Listed below are the elastic constant C33, elastic constant C13 and mean nearest-neighbour distance of 12 crystals of space group P3m1, as calculated with Stillinger-Weber in LAMMPS 22 Jul 2025.

| crystal | C33 (GPa) | C13 (GPa) | mean nearest-neighbour distance (Å) |
|---|---|---|---|
| Zn3TeS2 | 131.16 | 69 | 2.401 |
| Zn3Hg3SeS5 | 127.80 | 59 | 2.401 |
| Zn5HgTe3S3 | 115.23 | 53 | 2.477 |
| Zn4Hg4TeSe3S4 | 112.52 | 47 | 2.440 |
| ZnHg3Se2S2 | 104.60 | 45 | 2.514 |
| Hg4TeSeS2 | 88.13 | 41 | 2.582 |
| Zn6Te5Se | 94.97 | 41 | 2.590 |
| Zn5CdSe6 | 98.70 | 39 | 2.462 |
| Zn3Cd3Te5Se | 85.64 | 33 | 2.654 |
| ZnCd5Se4S2 | 105.12 | 32 | 2.534 |
| Cd3HgTe2SeS | 87.50 | 31 | 2.637 |
| Cd4TeSeS2 | 102.67 | 31 | 2.574 |

In most cases, the mean nearest-neighbour distance is smaller where the elastic constant C33 is higher. The tendency does not hold for ZnCd5Se4S2 and Zn5CdSe6. With an elastic constant C33 of 105.12 GPa, ZnCd5Se4S2 exceeds Zn5CdSe6 (98.70 GPa), but its mean nearest-neighbour distance, 2.534 Å, is larger than that of Zn5CdSe6, 2.462 Å.